Listed below are 10 films with (010) faces with their electron affinity and band gap. These are calculated values, obtained with revPBE in GPAW. Before these calculations, the structures were relaxed with PBE.

| crystal | crystal structure | film | electron affinity (eV) | band gap (eV) |
|---|---|---|---|---|
| ZrO2(010) | P2_1/c | 7.9 Å | 1.54 | 2.11 |
| Zr2TiO6(010) | – | 8 Å, Ti at the surface | 2.56 | 2.34 |
| AlIn3P4(010) | Cm | 4.1 Å | 3.35 | 2.06 |
| AlGa2N3(010) | Imm2 | 14.3 Å | 3.66 | 2.06 |
| Ge2TeS(010) | Cm | 12.1 Å | 3.79 | 1.01 |
| Si2GeSn3(010) | Imm2 | 8.6 Å, H-capped | 3.80 | 0.29 |
| SnS(010) | Pnma | 8.1 Å | 3.89 | 1.11 |
| AlGaInP3(010) | Cm | 8.0 Å | 3.92 | 1.50 |
| Ta2O5(010) | Pmmn | 13.1 Å | 4.59 | 0.88 |
| TiSiO4(010) | Cmmm | 12.7 Å | 6.30 | 1.19 |

Crystals with a larger band gap tend, on the whole, to have a smaller electron affinity. An exception can be seen in TiSiO4(010), whose band gap (1.19 eV) is larger than that of Si2GeSn3(010) (0.29 eV), while its electron affinity (6.30 eV) is larger than that of Si2GeSn3(010) (3.80 eV). Of the crystals in the table, Zr2TiO6(010) has the largest band gap, at 2.34 eV, and Si2GeSn3(010) has the smallest band gap, at 0.29 eV. Of the crystals in the table, 3 contain aluminium. Their mean band gap is 1.87 eV, while that of the others is 1.28 eV.